Worked example on point defects in crystals that contain silver: maximum shift of a host atom and defect formation energy

The values in the table were not taken from experiment but calculated with PET-OMat-S in UPET 0.3.1: they gave the maximum shift of a host atom and defect formation energy of 10 point defects in crystals that contain silver.

| crystal | crystal structure | defect | max. shift of a host atom (Å) | defect formation energy (eV) |
|---|---|---|---|---|
| ZnAgPt2 | P4/mmm | Zn-on-Pt antisite, cell of 32 atoms | 0.11 | -0.50 |
| Cu2AgPd | P4/mmm | Cu vacancy, cell of 31 atoms | 0.10 | 0.85 |
| CuAg7O4 | R-3m | Cu-on-Ag antisite (site 2 of 3), cell of 24 atoms | 0.25 | -0.18 |
| AgBiS2 | R-3m | Ag-on-Bi antisite, cell of 28 atoms | 0.42 | 1.16 |
| AgI | I-4m2 | I vacancy, +3% biaxial strain in the (001) plane, cell of 31 atoms | 0.72 | 1.40 |
| Ga4FeAgSe8 | C2 | Fe interstitial, cell of 29 atoms | 0.21 | 0.10 |
| LiAg | P3m1 | Li vacancy (site 1 of 2), cell of 35 atoms | 0.06 | 0.52 |
| Al3Ag | P4/mmm | Al interstitial, −1% biaxial strain in the (001) plane, cell of 33 atoms | 1.96 | 2.70 |
| In4AgSbSe8 | R3m | Se vacancy (next to 3 In and 1 Sb), cell of 27 atoms | 0.63 | 0.93 |
| In2Ag | I4/mcm | N interstitial, cell of 25 atoms | 0.77 | 1.36 |

Crystals with a larger maximum shift of a host atom mostly had a higher defect formation energy as well, though the tendency was not strict. This did not hold for the Cu-on-Ag antisite in CuAg7O4 and the Cu vacancy in Cu2AgPd. Although the maximum shift of a host atom was larger for the Cu-on-Ag antisite in CuAg7O4 (0.25 Å) than for the Cu vacancy in Cu2AgPd (0.10 Å), the defect formation energy of the Cu-on-Ag antisite in CuAg7O4 (-0.18 eV) was lower than that of the Cu vacancy in Cu2AgPd (0.85 eV).

We also recorded an exception for the Zn-on-Pt antisite in ZnAgPt2 against the Li vacancy in LiAg. With maximum shift of a host atom values of 0.11 Å and 0.06 Å, the Zn-on-Pt antisite in ZnAgPt2 was the one with the larger maximum shift of a host atom, but its defect formation energy (-0.50 eV) was lower than that of the Li vacancy in LiAg (0.52 eV). The largest maximum shift of a host atom in the table belonged to the Al interstitial in Al3Ag, at 1.96 Å, while the Li vacancy in LiAg had the smallest maximum shift of a host atom, at 0.06 Å. We treated the defects as neutral and referred their energies to the pure elements as the source and sink of atoms.